# Values of density and maximum zone-centre phonon frequency without LO shift for a set of crystals of space group P6_3/mmc

All values in the table come from PET-OMat-S calculations in UPET, and they cover the density and maximum zone-centre phonon frequency without LO shift of 9 crystals of space group P6_3/mmc.

| crystal | density (g/cm³) | max. phonon at Γ, no LO shift (cm⁻¹) |
|---|---|---|
| In | 6.90 | 100 |
| Be3GeC2 | 3.80 | 806 |
| ScInO3 | 5.22 | 620 |
| Au2B3 | 11.76 | 522 |
| V2AlN | 5.02 | 586 |
| Nb2CrCo3 | 8.86 | 347 |
| CsCuI3 | 4.95 | 118 |
| AlCuO2 | 4.99 | 817 |
| Li3Mg | 0.93 | 323 |

As far as this table goes, knowing the maximum zone-centre phonon frequency without LO shift tells you little about the density.